This table covers minimum direct gap, ionisation energy and electron affinity for 14 films with (11-20) faces. The numbers come from calculations. They were run in VASP with r2SCAN. These calculations used fixed structures. They had been relaxed earlier with PBE.

| crystal | crystal structure | film | minimum direct gap (eV) | ionisation energy (eV) | electron affinity (eV) |
|---|---|---|---|---|---|
| PbSbAsO6(11-20) | P312 | 7.8 Å | 2.906 | 7.57 | 4.7 |
| AlGa2In2P5(11-20) | R3m | 4.0 Å | 2.354 | 5.87 | 3.6 |
| Cs2O(11-20) | R-3m | 10.7 Å | 0.837 | 2.02 | 1.2 |
| MgZnSeS(11-20) | P3m1 | 8.1 Å | 3.126 | 6.40 | 3.3 |
| Al2PN(11-20) | P3m1 | 10.5 Å | 1.391 | 5.24 | 3.8 |
| Ge2SnTeSe2(11-20) | P3m1 | 6.2 Å | 1.105 | 5.01 | 4.2 |
| Ga2AsP(11-20) | P3m1 | 7.9 Å | 2.131 | 5.60 | 3.8 |
| AlN(11-20) | wurtzite | 9.4 Å | 3.474 | 6.06 | 2.6 |
| Zn2SeS(11-20) | R3m | 7.9 Å | 2.601 | 6.20 | 3.6 |
| Cd2SeS(11-20) | R-3m | 7.9 Å | 0.599 | 5.40 | 4.8 |
| La2Se2S(11-20) | P-6m2 | 4.6 Å | 1.473 | 4.80 | 3.3 |
| Al5As4P(11-20) | R3m | 8.0 Å | 1.768 | 5.73 | 4.2 |
| Ga5As4P(11-20) | R3m | 6.0 Å | 0.880 | 5.33 | 4.7 |
| Al4Bi2SbP(11-20) | P3m1 | 6.5 Å | 0.512 | 4.91 | 4.4 |

Compare the minimum direct gap with the ionisation energy. Crystals with a larger minimum direct gap mostly have a higher ionisation energy too. This is a tendency, not a rule. La2Se2S(11-20) and Cd2SeS(11-20) break this trend. La2Se2S(11-20) has the larger minimum direct gap of the two, 1.473 eV against 0.599 eV. Yet its ionisation energy is lower: 4.80 eV against 5.40 eV.